## Computed minimum direct gap and effective electron mass of crystals that contain cadmium

The table below lists the minimum direct gap and effective electron mass of 11 crystals that contain cadmium, calculated with PBE in SIESTA 5.4.2. The crystal structures had been relaxed with PBEsol before these calculations.

```
crystal	structure	minimum direct gap (eV)	electron mass (mₑ)
Zn3Cd2SeS4	R3m	1.58	0.150
MgZn2CdS4	Amm2	2.23	0.206
Zn2In2CdO6	R3m	0.33	0.115
MgCd3S4	R3m	1.62	0.167
Cd8Se7S	Pm	0.82	0.080
Be3CdSe2S2	R3m	1.37	0.367
Cd4HgTe5	P3m1	0.44	0.047
MgCdSn2O6	R3	1.83	0.223
Cd4TeSeS2	Cm	0.64	0.093
MgZnCdO3	P3m1	1.19	0.203
MgZnCd2O4	P3m1	0.43	0.119
```

At the upper end of the effective electron mass values is Be3CdSe2S2 with 0.367 mₑ. At the lower end is Cd4HgTe5 with 0.047 mₑ. There is a general tendency for the effective electron mass to be larger in crystals whose minimum direct gap is larger, with some departures.

An exception is Cd8Se7S: its minimum direct gap (0.82 eV) is larger than that of MgZnCd2O4 (0.43 eV), yet its effective electron mass (0.080 mₑ) is smaller than that of MgZnCd2O4 (0.119 mₑ). A comparison of Zn3Cd2SeS4 with MgZnCdO3 also runs against the trend. With 1.58 eV against 1.19 eV, Zn3Cd2SeS4 has the larger minimum direct gap, but its effective electron mass of 0.150 mₑ is smaller than that of MgZnCdO3, which is 0.203 mₑ.